Band gaps of crystals of space group Pmm2 that contain oxygen

Below are 19 crystals of space group Pmm2 that contain oxygen. Their band gaps were calculated with PBE. The program was Quantum ESPRESSO. The mean atomic mass is not a result of the calculations. It follows from the formula.

<table>
<tr><th>crystal</th><th>mean atomic mass (u)</th><th>band gap (eV)</th></tr>
<tr><td>MoTeO6</td><td>40</td><td>0.0</td></tr>
<tr><td>Sr2TiSnO6</td><td>44</td><td>2.3</td></tr>
<tr><td>LiAlPb2O6</td><td>54</td><td>0.0</td></tr>
<tr><td>CaZr2SnO6</td><td>44</td><td>3.0</td></tr>
<tr><td>ZrHf2TaO8</td><td>63</td><td>0.0</td></tr>
<tr><td>Ta2O5</td><td>63</td><td>2.0</td></tr>
<tr><td>NaAgGeO3</td><td>42</td><td>0.5</td></tr>
<tr><td>Zr2HfVO8</td><td>45</td><td>0.0</td></tr>
<tr><td>Zr2SeO3</td><td>52</td><td>1.4</td></tr>
<tr><td>ZrHf2NbO8</td><td>56</td><td>0.0</td></tr>
<tr><td>TaAlPb2O6</td><td>72</td><td>1.6</td></tr>
<tr><td>Zr2HfGeO8</td><td>47</td><td>1.0</td></tr>
<tr><td>RbLaSeO</td><td>80</td><td>1.1</td></tr>
<tr><td>Zr2HfTiO8</td><td>45</td><td>2.3</td></tr>
<tr><td>Zn6B2C3O3</td><td>36</td><td>0.0</td></tr>
<tr><td>SrCaTi2O6</td><td>32</td><td>2.1</td></tr>
<tr><td>ZnCd2SnO4</td><td>59</td><td>0.8</td></tr>
<tr><td>Sr2ZrHfO6</td><td>54</td><td>3.6</td></tr>
<tr><td>BaZr2SnO6</td><td>53</td><td>2.9</td></tr>
</table>

3 crystals in the table contain strontium. Their mean band gap is 2.7 eV. The mean for the others is 1.0 eV. The band gap does not tell us much about the mean atomic mass here.